Each row of the table is one of 15 crystals of four elements. The columns give the reflectance at 589 nm and minimum direct gap. All entries were obtained with TASK in VASP. Before these calculations, all structures were relaxed with r2SCAN.

| crystal | reflectance at 589 nm (%) | minimum direct gap (eV) |
|---|---|---|
| AlGa4In3As8 (Pm) | 29.20 | 0.84 |
| CuSiAsS (R3m) | 29.07 | 1.15 |
| CuSiBiS (R3m) | 35.30 | 1.16 |
| ZnCu2GeS4 (I-4) | 28.46 | 1.50 |
| Mg2Zn3TeS4 (R3m) | 13.39 | 1.66 |
| AlGa4In3P8 (Pm) | 25.34 | 1.84 |
| Ba2HfTiO6 (P4/mmm) | 13.89 | 2.84 |
| YScC3N6 (Cm) | 13.98 | 3.29 |
| LuScC3N6 (Cm) | 14.24 | 3.30 |
| ZrSnPb2O6 (P4/mmm) | 14.80 | 3.89 |
| HfSnPb2O6 (P4/mmm) | 14.42 | 3.98 |
| Ba2ZrHfO6 (P4/mmm) | 10.85 | 4.74 |
| La2ScAlO6 (R-3) | 11.49 | 5.60 |
| La2AlGaO6 (R-3) | 10.92 | 5.67 |
| La2AlInO6 (R-3) | 10.66 | 5.89 |

The highest reflectance at 589 nm in the table belongs to CuSiBiS, with 35.30 %. The lowest belongs to La2AlInO6, with 10.66 %. In most pairs of crystals, the one with the higher reflectance at 589 nm has the smaller minimum direct gap. ZrSnPb2O6 does not fit this pattern when set beside Mg2Zn3TeS4. Its reflectance at 589 nm is higher, 14.80 % against 13.39 %. Its minimum direct gap is larger, 3.89 eV against 1.66 eV. The mean reflectance at 589 nm is 30.94 % for the 3 crystals that contain copper. For the rest it is 15.27 %. Limitation: the calculations say nothing about whether the crystals can be made. Some exist only on paper.